### Crystals that contain vanadium: calculated net spin moment per atom and volume per atom

I ran PBEsol calculations in GPAW for 10 crystals that contain vanadium, and the table below gives the net spin moment per atom and volume per atom that came out of them.

<table>
<tr><th>crystal</th><th>net moment per atom (μB)</th><th>volume per atom (Å³)</th></tr>
<tr><td>HfTiV2O8 (Pm)</td><td>0.17</td><td>16.643</td></tr>
<tr><td>VO2 (P4_2/mnm)</td><td>0.33</td><td>9.733</td></tr>
<tr><td>VO2 (fluorite)</td><td>0.33</td><td>8.716</td></tr>
<tr><td>HfVS4 (Pc)</td><td>0.17</td><td>17.483</td></tr>
<tr><td>VFe (CsCl type)</td><td>0.38</td><td>11.569</td></tr>
<tr><td>V3MoSe8 (C2/m)</td><td>0.28</td><td>18.497</td></tr>
<tr><td>VTe (Cmcm)</td><td>0.00</td><td>20.643</td></tr>
<tr><td>V2Cu3Ir3 (P-4m2)</td><td>0.18</td><td>12.821</td></tr>
<tr><td>LaVO3 (R-3c)</td><td>0.40</td><td>11.778</td></tr>
<tr><td>TiVBe4 (F-43m)</td><td>0.37</td><td>10.294</td></tr>
</table>

The volume per atom and the net spin moment per atom broadly run against each other here, so that a larger volume per atom usually comes with a smaller net spin moment per atom. An example that does not follow the pattern is LaVO3, whose volume per atom of 11.778 Å³ exceeds the 8.716 Å³ of VO2 (fluorite), while the net spin moment per atom of LaVO3 (0.40 μB) is larger than that of VO2 (fluorite) (0.33 μB). The net spin moment per atom ranges from 0.00 μB for VTe up to 0.40 μB for LaVO3.